Calculated with SevenNet-0 in SevenNet, the density and mean nearest-neighbour distance of 9 crystals that contain germanium are listed here. Unlike the other columns, mean atomic mass is taken from the formula, not calculated.

| crystal | density (g/cm³) | mean nearest-neighbour distance (Å) | mean atomic mass (u) |
|---|---|---|---|
| HfGe2SnO8 (P2/m) | 7.1 | 1.950 | 47.5 |
| ZrHf2GeO8 (P-42m) | 8.2 | 1.970 | 54.1 |
| CoCuSiGe (Pmn2_1) | 7.0 | 2.349 | 55.8 |
| SiGe (Cm) | 3.8 | 2.407 | 50.4 |
| Co4GePb (P-6m2) | 10.7 | 2.429 | 85.9 |
| Ti4Si7Ge (C2) | 4.4 | 2.557 | 38.4 |
| Ge3Sn (P-4m2) | 5.2 | 2.577 | 84.1 |
| Ge2Sb2Te5 (Cm) | 5.8 | 2.860 | 114.1 |
| Sr2GeTe3 (P-3m1) | 5.1 | 3.215 | 105.1 |

The largest mean nearest-neighbour distance is that of Sr2GeTe3, at 3.215 Å, and the smallest is that of HfGe2SnO8, at 1.950 Å. Where the mean atomic mass is higher, the mean nearest-neighbour distance is mostly larger too. An exception is ZrHf2GeO8. Its mean atomic mass, 54.1 u, is higher than that of Ti4Si7Ge, 38.4 u, but its mean nearest-neighbour distance, 1.970 Å, is smaller than the 2.557 Å of Ti4Si7Ge. These calculations do not show whether all of these crystals can be made, and some exist only on paper.